**Calculated estimated Vickers hardness, longitudinal speed of sound, bulk modulus and transverse speed of sound of crystals that contain aluminium**

Calculations with PBEsol in VASP give the estimated Vickers hardness, longitudinal speed of sound, bulk modulus and transverse speed of sound of the 8 crystals that contain aluminium listed here.

| crystal | estimated Vickers hardness (GPa) | longitudinal speed of sound (km/s) | bulk modulus (GPa) | transverse speed of sound (km/s) |
|---|---|---|---|---|
| AlIn5As6 (Pmm2) | 4.17 | 4.2 | 57.4 | 2.28 |
| Al3GaSb4 (Amm2) | 4.43 | 4.5 | 53.4 | 2.54 |
| Al8Sb4AsP3 (I-4m2) | 5.29 | 5.6 | 65.9 | 3.11 |
| Al2SbP (Pmm2) | 5.40 | 5.7 | 66.5 | 3.19 |
| GaAl3As4 (Pmm2) | 6.08 | 5.5 | 71.7 | 3.14 |
| Al4GaAs3P2 (I-4m2) | 6.46 | 6.2 | 77.3 | 3.48 |
| Al3PN2 (Cmc2_1) | 11.95 | 9.3 | 151.5 | 5.15 |
| Al4PN3 (P-43m) | 12.37 | 9.4 | 155.8 | 5.25 |

The transverse speed of sound generally follows the longitudinal speed of sound. A higher longitudinal speed of sound usually comes with a higher transverse speed of sound, though not in every case. Al8Sb4AsP3 and GaAl3As4 go against this tendency. The longitudinal speed of sound of Al8Sb4AsP3 is higher (5.6 km/s against 5.5 km/s), while its transverse speed of sound is lower: 3.11 km/s against 3.14 km/s. Of the crystals in the table, Al4PN3 has the highest longitudinal speed of sound at 9.4 km/s, and AlIn5As6 has the lowest, at 4.2 km/s. The 5 crystals that contain phosphorus have a mean longitudinal speed of sound of 7.2 km/s, compared with 4.7 km/s for the others.